Calculated volume per atom, density of states near the Fermi level and Fermi velocity of crystals that contain titanium

Using VASP 6.6.1 at the PBEsol level, the volume per atom, density of states near the Fermi level and Fermi velocity were obtained for 19 crystals that contain titanium. They are listed below.

```json
[
  {"crystal": "TiTa2", "structure": "P-3m1", "volume per atom (Å³)": 17.261, "DOS within 0.2 eV of the Fermi level (states/eV per atom)": 1.6, "mean Fermi velocity (×10⁵ m/s)": 3.087},
  {"crystal": "Ti3Ag", "structure": "I4/mmm", "volume per atom (Å³)": 16.384, "DOS within 0.2 eV of the Fermi level (states/eV per atom)": 1.5, "mean Fermi velocity (×10⁵ m/s)": 2.010},
  {"crystal": "TiCo", "structure": "WC type", "volume per atom (Å³)": 12.942, "DOS within 0.2 eV of the Fermi level (states/eV per atom)": 1.4, "mean Fermi velocity (×10⁵ m/s)": 2.210},
  {"crystal": "Ti3Ga", "structure": "Fm-3m", "volume per atom (Å³)": 15.720, "DOS within 0.2 eV of the Fermi level (states/eV per atom)": 1.2, "mean Fermi velocity (×10⁵ m/s)": 2.067},
  {"crystal": "TiAlWMo", "structure": "F-43m", "volume per atom (Å³)": 15.290, "DOS within 0.2 eV of the Fermi level (states/eV per atom)": 1.0, "mean Fermi velocity (×10⁵ m/s)": 2.515},
  {"crystal": "Ti2NiSi", "structure": "I-4m2", "volume per atom (Å³)": 13.555, "DOS within 0.2 eV of the Fermi level (states/eV per atom)": 1.0, "mean Fermi velocity (×10⁵ m/s)": 2.137},
  {"crystal": "Ti2CuW", "structure": "P4/mmm", "volume per atom (Å³)": 14.837, "DOS within 0.2 eV of the Fermi level (states/eV per atom)": 1.0, "mean Fermi velocity (×10⁵ m/s)": 3.315},
  {"crystal": "Ti2CdSi", "structure": "Pmmm", "volume per atom (Å³)": 15.991, "DOS within 0.2 eV of the Fermi level (states/eV per atom)": 0.9, "mean Fermi velocity (×10⁵ m/s)": 2.409},
  {"crystal": "TiAlCuW", "structure": "F-43m", "volume per atom (Å³)": 14.441, "DOS within 0.2 eV of the Fermi level (states/eV per atom)": 0.9, "mean Fermi velocity (×10⁵ m/s)": 2.188},
  {"crystal": "TiCu2Au", "structure": "P4/mmm", "volume per atom (Å³)": 14.036, "DOS within 0.2 eV of the Fermi level (states/eV per atom)": 0.8, "mean Fermi velocity (×10⁵ m/s)": 2.586},
  {"crystal": "TiMoSeS", "structure": "P3m1", "volume per atom (Å³)": 15.174, "DOS within 0.2 eV of the Fermi level (states/eV per atom)": 0.7, "mean Fermi velocity (×10⁵ m/s)": 3.799},
  {"crystal": "Ti2CuPt", "structure": "P4mm", "volume per atom (Å³)": 14.635, "DOS within 0.2 eV of the Fermi level (states/eV per atom)": 0.6, "mean Fermi velocity (×10⁵ m/s)": 3.456},
  {"crystal": "TiAgS2", "structure": "P-3m1", "volume per atom (Å³)": 16.695, "DOS within 0.2 eV of the Fermi level (states/eV per atom)": 0.6, "mean Fermi velocity (×10⁵ m/s)": 3.357},
  {"crystal": "Ti2SiGe", "structure": "Cmmm", "volume per atom (Å³)": 14.822, "DOS within 0.2 eV of the Fermi level (states/eV per atom)": 0.6, "mean Fermi velocity (×10⁵ m/s)": 3.740},
  {"crystal": "TiAl2", "structure": "I4/mmm", "volume per atom (Å³)": 15.884, "DOS within 0.2 eV of the Fermi level (states/eV per atom)": 0.5, "mean Fermi velocity (×10⁵ m/s)": 4.469},
  {"crystal": "Ti2NO", "structure": "R-3m", "volume per atom (Å³)": 9.503, "DOS within 0.2 eV of the Fermi level (states/eV per atom)": 0.4, "mean Fermi velocity (×10⁵ m/s)": 5.362},
  {"crystal": "TiN", "structure": "rock salt", "volume per atom (Å³)": 9.303, "DOS within 0.2 eV of the Fermi level (states/eV per atom)": 0.4, "mean Fermi velocity (×10⁵ m/s)": 7.327},
  {"crystal": "SrTiN2", "structure": "P-6m2", "volume per atom (Å³)": 15.508, "DOS within 0.2 eV of the Fermi level (states/eV per atom)": 0.2, "mean Fermi velocity (×10⁵ m/s)": 2.465},
  {"crystal": "HfTiC2", "structure": "R-3m", "volume per atom (Å³)": 11.083, "DOS within 0.2 eV of the Fermi level (states/eV per atom)": 0.1, "mean Fermi velocity (×10⁵ m/s)": 5.716}
]
```

Of all the entries, TiTa2 has the highest density of states near the Fermi level, at 1.6 states/eV per atom. The lowest is that of HfTiC2, at 0.1 states/eV per atom. Where the density of states near the Fermi level is higher, the Fermi velocity is mostly lower. Compare TiMoSeS with SrTiN2: the density of states near the Fermi level is 0.7 states/eV per atom and 0.2 states/eV per atom respectively, so TiMoSeS has the higher density of states near the Fermi level, yet its Fermi velocity is higher (3.799 ×10⁵ m/s against 2.465 ×10⁵ m/s).